**Calculated maximum atomic spin moment and substitution energy of point defects in crystals that contain zinc**

All entries in the table below, the maximum atomic spin moment and substitution energy of 14 point defects in crystals that contain zinc, are results of calculations with r2SCAN+rVV10 performed in the unnamed plane-wave code.

```
crystal     crystal structure                             defect  max. spin moment of an atom (μB)  substitution energy (eV)
ZnAg2SiO4                  Pc         Au-doped, cell of 32 atoms                              0.24                      4.46
ZnH2O2                      –  Ni-doped, sheet, cell of 45 atoms                              1.67                      0.81
ZnAl2O4                spinel         Ni-doped, cell of 56 atoms                              0.95                      5.96
ZnO                  wurtzite         Pd-doped, cell of 36 atoms                              1.15                      4.55
InGaZnO4                  R3m         Cr-doped, cell of 28 atoms                              2.64                     -1.03
ZnS               zinc blende         Mn-doped, cell of 32 atoms                              4.31                     -0.19
TiZnO3                    R3c         Bi-doped, cell of 40 atoms                              0.14                      7.84
ZnCu2SiTe4              I-42m         Fe-doped, cell of 32 atoms                              3.49                      0.44
ZnGa2S4                 P-42m         As-doped, cell of 28 atoms                              0.40                      2.17
Cu2ZnSnS4                 I-4         Ni-doped, cell of 32 atoms                              1.10                      1.21
Zn2GaNO2               Cmc2_1         Pb-doped, cell of 36 atoms                              0.19                      3.94
ZnTe              zinc blende         Ta-doped, cell of 32 atoms                              1.62                      3.65
ZnSnP2                  I-42d          W-doped, cell of 32 atoms                              1.04                      1.82
ZnGeN2                   P3m1         Sb-doped, cell of 36 atoms                              0.14                      2.43
```

The substitution energy spans a range from -1.03 eV for Cr-doped InGaZnO4 to 7.84 eV for Bi-doped TiZnO3. On the whole, the substitution energy is lower in crystals whose maximum atomic spin moment is larger, although not in every case. A counterexample is provided by Ni-doped ZnAl2O4 and Sb-doped ZnGeN2. With a maximum atomic spin moment of 0.95 μB, Ni-doped ZnAl2O4 lies above Sb-doped ZnGeN2 at 0.14 μB, but its substitution energy, at 5.96 eV, is higher than the 2.43 eV found for Sb-doped ZnGeN2. The same kind of deviation appears for Pd-doped ZnO relative to As-doped ZnGa2S4. Here Pd-doped ZnO has the larger maximum atomic spin moment, 1.15 μB against 0.40 μB, and yet a substitution energy of 4.55 eV, which is higher than the value of 2.17 eV for As-doped ZnGa2S4. We treat the defects as neutral, and take the pure elements as the source and sink of the exchanged atoms.